### Computed band gaps for crystals of three elements

This table collects BLYP results for the band gaps of 16 crystals of three elements. I performed the calculations with VASP. The geometries come from an earlier relaxation with HSE06, not from the method used for the properties. The column of mean atomic masses reflects only the composition given by each formula, not the calculations.

| crystal | structure | mean atomic mass (u) | band gap (eV) |
|---|---|---|---|
| Ba4CaO5 | I4/m | 66.9 | 2.328 |
| Ba4SrO5 | I4/m | 71.7 | 2.282 |
| GaAlSb2 | I-42d | 85.1 | 0.641 |
| Ge2Bi2Se5 | Cm | 106.5 | 0.406 |
| CuScO2 | R-3m | 35.1 | 2.357 |
| HfTi3O8 | Immm | 37.5 | 1.999 |
| ZnGeO3 | R-3 | 37.2 | 2.637 |
| Ba4CdO5 | I4/m | 74.2 | 2.248 |
| Ge2Bi2Te5 | Cm | 133.5 | 0.227 |
| BaMg2As2 | P-3m1 | 67.2 | 1.256 |
| ZnGeS3 | R-3 | 46.8 | 0.910 |
| Ba4PbO5 | I4/m | 83.7 | 2.326 |
| Ba4MgO5 | I4/m | 65.4 | 2.447 |
| Ge2Bi2S5 | Cm | 80.4 | 0.712 |
| ScAgO2 | R-3m | 46.2 | 2.276 |
| ZnGeSe3 | R-3 | 75.0 | 0.000 |

At the upper end of the band gap values lies ZnGeO3 with 2.637 eV. At the lower end lies ZnGeSe3 with 0.000 eV. A higher mean atomic mass mostly goes along with a smaller band gap in this set. Compare Ba4PbO5 and ZnGeS3. The mean atomic mass of Ba4PbO5 is higher (83.7 u against 46.8 u), but its band gap is larger (2.326 eV against 0.910 eV), contrary to the tendency. Although the mean atomic mass of GaAlSb2 (85.1 u) is close to that of Ba4PbO5 (83.7 u), their band gaps differ markedly, at 0.641 eV and 2.326 eV.